# Films with (110) faces, calculated work function and mean nearest-neighbour distance

Table lists 13 films with (110) faces with work function and mean nearest-neighbour distance, calculated with r2SCAN in the unnamed plane-wave code.

```
crystal          crystal structure                     film  work function (eV)  mean nearest-neighbour distance (Å)
YBi(110)                 rock salt                   13.2 Å                3.83                                 3.11
MgTiTlAg(110)                F-43m                   12.0 Å                4.20                                 2.84
Ti2TaBi(110)                P4/mmm                   12.3 Å                4.18                                 2.80
Cu3Au2Sn10(110)                  –   8 Å, Au at the surface                4.15                                 2.57
WSiGe(110)                       –  14 Å, Ge at the surface                4.30                                 2.56
Cu5Au2(110)                      –   9 Å, Au at the surface                4.80                                 2.52
Cu7Ag2(110)                      –  11 Å, Ag at the surface                4.11                                 2.51
IrRuSiGe(110)                 P4mm                    8.2 Å                4.96                                 2.50
Al2CoNi(110)                P4/mmm                    7.9 Å                4.88                                 2.42
NiCu2(110)                fluorite                   11.3 Å                4.76                                 2.33
Ti2N(110)                   rutile                   10.4 Å                3.60                                 2.04
TiN(110)                 rock salt                    8.9 Å                2.93                                 2.04
GeN2(110)                     Pa-3                    5.0 Å                5.16                                 1.54
```

Work function and mean nearest-neighbour distance show no consistent trend here. Of all entries, GeN2(110) has the largest work function and TiN(110) the smallest (5.16 eV and 2.93 eV).